Calculations with SevenNet-0+D3(BJ) in SevenNet gave longitudinal speed of sound and elastic constant C33 for 12 crystals that contain oxygen. The table collects the results.

```
crystal	structure	longitudinal speed of sound (km/s)	C33 (GPa)
GaInCu2O4	P-3m1	5.37	404
K3NaTe2O8	P-3m1	3.70	85
SnSiO4	R-3m	7.16	208
LuIn3O6	R3	5.45	191
SrCaHf2O6	P4/mmm	6.42	348
ScTaGe2O8	I-4m2	7.17	417
MgZnCd2O4	P3m1	5.07	183
MgHf2ZnO6	R3	5.52	212
LiBiO3	R-3	3.84	94
Cd2SiGeO6	R3	6.05	230
TaCuO3	R-3c	5.85	252
ScTaSi2O8	I-4m2	8.06	439
```

Where the elastic constant C33 is higher, the longitudinal speed of sound is usually higher too. Compare GaInCu2O4 with SnSiO4. The elastic constant C33 of GaInCu2O4 is higher: 404 GPa against 208 GPa. The longitudinal speed of sound of GaInCu2O4 is lower: 5.37 km/s against 7.16 km/s. Averaged over the 3 crystals that contain tantalum, the elastic constant C33 is 369 GPa. Averaged over the others, it is 217 GPa. At 439 GPa, ScTaSi2O8 has the highest elastic constant C33 in the table. At the other end stands K3NaTe2O8, with 85 GPa.